**Results for crystals that contain fluorine: band gap and electronic permittivity**

For each of 12 crystals that contain fluorine, we calculated the band gap and electronic permittivity with r2SCAN, using the unnamed plane-wave code, and the results are collected in the table below. The structures themselves come from an earlier relaxation with PBE, not from the method used for the properties.

| crystal | band gap (eV) | electronic relative permittivity |
|---|---|---|
| KGaF4 (I-4m2) | 6.024 | 1.887 |
| CsTlSnF6 (P3m1) | 5.524 | 2.229 |
| Tl2SnF6 (P-3m1) | 4.922 | 2.726 |
| SnF2 (P4_12_12) | 3.666 | 3.078 |
| KAlF4 (I-4m2) | 7.240 | 1.770 |
| KInF4 (I-4m2) | 4.719 | 2.029 |
| LiInTl2F6 (Fm-3m) | 4.545 | 2.942 |
| Pb2BrClF2 (P4mm) | 3.458 | 4.431 |
| KScF4 (I-4m2) | 6.768 | 1.982 |
| Cs2SnF6 (P-3m1) | 6.227 | 2.124 |
| LiAgF2 (I-42d) | 1.782 | 2.587 |
| LiAgF2 (Pmn2_1) | 1.664 | 2.750 |

Of all the crystals in the table, Pb2BrClF2 has the highest electronic permittivity, at 4.431, and KAlF4 the lowest electronic permittivity, at 1.770. A higher electronic permittivity and a smaller band gap tend to go together in these crystals, even if not every crystal fits the pattern.

LiInTl2F6 and LiAgF2 (I-42d) are an example that does not fit. Although the electronic permittivity of LiInTl2F6 is higher (2.942, versus 2.587 for LiAgF2 (I-42d)), its band gap is larger (4.545 eV, versus 1.782 eV). The mean electronic permittivity is 1.917 for the 4 crystals that contain potassium and 2.858 for all other crystals in the table. Not every crystal in this list is necessarily one that can be made. Calculations of this kind cannot settle that question, and some of the crystals exist only on paper.